This table contains mean nearest-neighbour distance and surface energy of 13 films with (010) faces that contain nitrogen. The values come from PBEsol calculations run in Quantum ESPRESSO.

| crystal | crystal structure | film | mean nearest-neighbour distance (Å) | surface energy (J/m²) |
|---|---|---|---|---|
| Zr6CN5(010) | Cmmm | 20.6 Å | 2.25 | 1.465 |
| Sc3AlInN5(010) | Imm2 | 9.0 Å | 2.15 | 1.113 |
| TaNb2N3(010) | Amm2 | 8.8 Å | 2.14 | 3.301 |
| YScIn2N4(010) | Cm | 5.0 Å | 2.13 | 2.206 |
| ScAlInN3(010) | Imm2 | 8.9 Å | 2.12 | 1.019 |
| HfTiN2(010) | C2/m | 13.9 Å | 2.10 | 2.927 |
| Zr2Ti2CrN5(010) | Immm | 8.7 Å | 2.09 | 1.381 |
| ScAlGaN3(010) | Imm2 | 8.7 Å | 2.07 | 1.091 |
| Hf2W2N5(010) | C2/m | 8.5 Å | 2.06 | 1.468 |
| Nb2CrCN2(010) | Imm2 | 4.3 Å | 2.04 | 1.342 |
| SrVN2(010) | P2_1/c | 7.3 Å | 1.95 | 1.531 |
| Al2GaInN4(010) | Cm | 4.8 Å | 1.87 | 1.916 |
| B4PN3(010) | Cm | 5.4 Å | 1.48 | −0.488 |

Zr6CN5(010) has the largest mean nearest-neighbour distance, at 2.25 Å. B4PN3(010) has the smallest, at 1.48 Å. Within this set, surface energy does not follow mean nearest-neighbour distance in any clear way. With almost equal mean nearest-neighbour distance values, 2.14 Å for TaNb2N3(010) and 2.12 Å for ScAlInN3(010), the two differ clearly in surface energy: 3.301 J/m² against 1.019 J/m².